For 8 crystals of three elements we calculated the Debye temperature, mean nearest-neighbour distance and Young's modulus with HISS in the unnamed plane-wave code, and the results are in the table below. The mean atomic mass in the table comes straight from the formula, not from the calculations.

<table>
<tr><th>crystal</th><th>structure</th><th>elastic Debye temperature (K)</th><th>mean nearest-neighbour distance (Å)</th><th>mean atomic mass (u)</th><th>Young's modulus (GPa)</th></tr>
<tr><td>Y2C3N6</td><td>C2/m</td><td>536.7</td><td>1.4128</td><td>27.08</td><td>131.24</td></tr>
<tr><td>In3BN4</td><td>P-43m</td><td>537.1</td><td>1.8257</td><td>51.41</td><td>250.71</td></tr>
<tr><td>CaSiO3</td><td>cubic perovskite</td><td>1024.9</td><td>1.9233</td><td>23.23</td><td>438.30</td></tr>
<tr><td>Ti2VC3</td><td>Immm</td><td>1033.1</td><td>2.0934</td><td>30.45</td><td>568.85</td></tr>
<tr><td>MgZnS2</td><td>P3m1</td><td>361.6</td><td>2.3630</td><td>38.45</td><td>72.13</td></tr>
<tr><td>Cd2SeO</td><td>P-4m2</td><td>210.9</td><td>2.3699</td><td>79.95</td><td>52.34</td></tr>
<tr><td>Y3AlO</td><td>Pm-3m</td><td>407.0</td><td>2.5515</td><td>61.94</td><td>140.92</td></tr>
<tr><td>Mg3ZnSi2</td><td>Pn-3m</td><td>504.8</td><td>2.6959</td><td>32.41</td><td>112.06</td></tr>
</table>

There is a rough trend that the Young's modulus is higher where the Debye temperature is higher. Y2C3N6 and Y3AlO do not follow this. The Debye temperature of Y2C3N6 is higher (536.7 K versus 407.0 K), but its Young's modulus of 131.24 GPa is lower than the 140.92 GPa of Y3AlO.